# Computed maximum atomic spin moment and gap between filled and empty levels in point defects in crystals that contain gallium

Here we consider 6 point defects in crystals that contain gallium and report their maximum atomic spin moment and gap between filled and empty levels, which were calculated at the HSE06@PBE level with GPAW. The geometries were taken from an earlier relaxation with PBEsol.

\begin{tabular}{lrrrr}
\hline
crystal & crystal structure & defect & max. spin moment of an atom (μB) & gap between filled and empty levels (eV) \\
\hline
AlGaO3 & R3 & N-doped, cell of 40 atoms & 0.264 & 2.78 \\
GaPO4 & I-4 & P interstitial, cell of 31 atoms & 0.228 & 2.20 \\
Li3Al2GaO6 & C2/m & Hg-doped, cell of 36 atoms & 0.221 & 0.94 \\
GaAlN2 & P3m1 & Ga-on-N antisite (next to 3 Al and 1 Ga), cell of 36 atoms & 0.419 & 0.92 \\
GaAl3N4 & Pm & N vacancy (site 1 of 4), cell of 31 atoms & 0.140 & 0.80 \\
AlGaInP3 & C2 & In vacancy (site 2 of 2), cell of 35 atoms & 0.128 & 0.70 \\
\hline
\end{tabular}

On the whole, the gap between filled and empty levels is larger where the maximum atomic spin moment is larger, although the trend is not strict. Among the departures from this tendency is the Ga-on-N antisite in GaAlN2. Its maximum atomic spin moment of 0.419 μB exceeds the 0.228 μB of the P interstitial in GaPO4, whereas its gap between filled and empty levels (0.92 eV) is smaller than the 2.20 eV found for the P interstitial in GaPO4.